Computed density of states near the Fermi level and work function of films with (001) faces

The table lists 8 films with (001) faces with their density of states near the Fermi level and work function. All values were calculated with r2SCAN+rVV10 in VASP 6.6.1. The crystal structures had been relaxed with PBE before these calculations.

\begin{tabular}{lrrrr}
\hline
crystal & crystal structure & film & DOS within 0.2 eV of the Fermi level (states/eV per atom) & work function (eV) \\
\hline
V2Cl(001) & C222 & 11.5 Å & 1.53 & 4.6 \\
NiSi(001) & Pnma & 5.6 Å & 0.63 & 4.5 \\
MgPb(001) & C2/m & 5.4 Å & 0.55 & 4.1 \\
PdSbS(001) & P2\_13 & 6.3 Å & 0.43 & 5.0 \\
Zr2HfCN2(001) & Immm & 9.8 Å & 0.38 & 2.5 \\
Al2Cu(001) & C2/m & 18.0 Å & 0.33 & 4.2 \\
AlPt(001) & P2\_13 & 9.8 Å & 0.28 & 4.6 \\
HfTa2C3(001) & Immm & 19.2 Å & 0.26 & 4.3 \\
\hline
\end{tabular}

V2Cl(001) has the highest density of states near the Fermi level, with 1.53 states/eV per atom. HfTa2C3(001) has the lowest, with 0.26 states/eV per atom. These data show no clear dependence of the density of states near the Fermi level on the work function.